**Films that contain silver: calculated work function, surface energy and mean nearest-neighbour distance**

Using the unnamed code with PBEsol, we calculated the work function, surface energy and mean nearest-neighbour distance of 10 films that contain silver, and the results are collected in the table.

```
crystal         crystal structure   film  work function (eV)  surface energy (J/m²)  mean nearest-neighbour distance (Å)
Al2CuAg(11-20)              P-6m2  5.7 Å                4.26                  1.115                                2.491
In8Ag3Au(111)               Pm-3m  7.6 Å                4.00                  0.618                                2.806
ZrAg5(110)                 P4/mmm  4.1 Å                4.15                  1.315                                2.819
Ni2Ag3(100)                  C2/m  7.6 Å                4.63                  1.458                                2.571
Th2Ag(101)                 I4/mcm  4.5 Å                3.40                  1.347                                3.048
CoAgO2(11-20)            P6_3/mmc  4.3 Å                4.63                  1.599                                1.880
Sc5NiAg4(110)              P4/mmm  6.9 Å                3.51                  1.281                                2.766
In5Ag2(100)                  C2/m  5.0 Å                4.03                  0.608                                2.985
BaAg2Ge2(100)              I4/mmm  6.8 Å                3.73                  0.898                                2.718
Rb2AgPdF6(100)             I4/mmm  9.2 Å                5.33                  0.352                                2.185
```

Crystals with a larger mean nearest-neighbour distance mostly have a smaller work function, though there are exceptions. ZrAg5(110) and BaAg2Ge2(100) run against this tendency: ZrAg5(110) has the larger mean nearest-neighbour distance of the two (2.819 Å against 2.718 Å), yet its work function is larger (4.15 eV against 3.73 eV). In5Ag2(100) is another exception: its mean nearest-neighbour distance is larger than that of Sc5NiAg4(110) (2.985 Å vs. 2.766 Å), yet its work function is larger (4.03 eV vs. 3.51 eV). Values of work function range from 3.40 eV for Th2Ag(101) up to 5.33 eV for Rb2AgPdF6(100).